For each of 10 films that contain arsenic, the workflow calculated the minimum direct gap and electron affinity with PBE+D3, using GPAW. The results are collected in the following table. The geometries entering the workflow had already been relaxed using PBEsol, not the method of the property calculations.

| crystal | crystal structure | film | minimum direct gap (eV) | electron affinity (eV) |
|---|---|---|---|---|
| InAs(110) | zinc blende | 10.7 Å | 0.7 | 4.17 |
| Mg2AsCl(11-20) | R3m | 10.9 Å | 0.7 | 3.80 |
| Ga3InSbAs3(010) | Cm | 10.4 Å | 0.8 | 4.13 |
| MgSiAs2(110) | I-42d | 12.6 Å | 1.0 | 4.26 |
| AlAs(110) | zinc blende | 10.0 Å | 1.3 | 4.57 |
| Ga5AsP4(010) | Cm | 7.8 Å | 1.5 | 4.12 |
| AlInSbAs(11-20) | R3m | 4.3 Å | 1.7 | 3.46 |
| Al3Ga2As3P2(010) | Cm | 4.0 Å | 2.1 | 3.72 |
| Cd2AsCl(11-20) | P3m1 | 4.4 Å | 2.1 | 3.62 |
| Hg2AsI(11-20) | R3m | 4.5 Å | 2.2 | 3.36 |

As a broad tendency, the crystals with a larger minimum direct gap are the ones with a smaller electron affinity, though not in every case. One exception is AlAs(110) compared with Mg2AsCl(11-20). Although the minimum direct gap of AlAs(110) is larger, at 1.3 eV against 0.7 eV, its electron affinity of 4.57 eV is larger than the 3.80 eV of Mg2AsCl(11-20).